### The elastic constant C11 and maximum zone-centre phonon frequency without LO shift of crystals of space group P-4m2

Each of the 8 crystals of space group P-4m2 below appears with its elastic constant C11 and maximum zone-centre phonon frequency without LO shift. The values come from calculations with r2SCAN+rVV10 in the unnamed code.

\begin{tabular}{lrr}
\hline
crystal & C11 (GPa) & max. phonon at Γ, no LO shift (cm⁻¹) \\
\hline
Li2MnCoP2 & 191 & 433 \\
SiGeS4 & 173 & 625 \\
SiSnS4 & 143 & 587 \\
TiSiS4 & 129 & 613 \\
SiPbS4 & 128 & 570 \\
Ge3Pb & 101 & 248 \\
ZnCoSe2 & 80 & 250 \\
CdCoSe2 & 64 & 204 \\
\hline
\end{tabular}

A higher elastic constant C11 usually goes with a higher maximum zone-centre phonon frequency without LO shift, although the trend is not strict. One exception involves Li2MnCoP2 and TiSiS4. Although Li2MnCoP2 has the higher elastic constant C11, with 191 GPa against 129 GPa, its maximum zone-centre phonon frequency without LO shift of 433 cm⁻¹ is lower than that of TiSiS4, 613 cm⁻¹.